**Crystals of three elements and their computed Fermi velocity and Drude plasma energy**

The table below covers 9 crystals of three elements. For each one it gives the Fermi velocity and Drude plasma energy as I computed them with PBEsol in VASP 6.6.1.

| crystal | structure | mean Fermi velocity (×10⁵ m/s) | Drude plasma energy (eV) |
|---|---|---|---|
| LiRh2Sn | Heusler | 7.272 | 5.674 |
| NbRu2Mo | P4mm | 2.847 | 4.960 |
| Mg2AgAu | Heusler | 12.767 | 8.218 |
| AlCuPt | P3m1 | 6.975 | 6.989 |
| RuWN2 | P3m1 | 3.765 | 4.761 |
| WSiC2 | R3m | 3.428 | 3.596 |
| NbW2Mo | P4mm | 7.570 | 7.519 |
| NbAlN2 | P3m1 | 3.098 | 3.213 |
| AuPd2Sn | P3m1 | 5.201 | 5.290 |

The Drude plasma energy ranges from 3.213 eV for NbAlN2 up to 8.218 eV for Mg2AgAu. As a rough trend, the entries with a higher Drude plasma energy also have a higher Fermi velocity. One case that doesn't fit is NbRu2Mo compared with WSiC2. The Drude plasma energy of NbRu2Mo is 4.960 eV and that of WSiC2 is 3.596 eV, but the Fermi velocity of NbRu2Mo (2.847 ×10⁵ m/s) is lower than the 3.428 ×10⁵ m/s of WSiC2.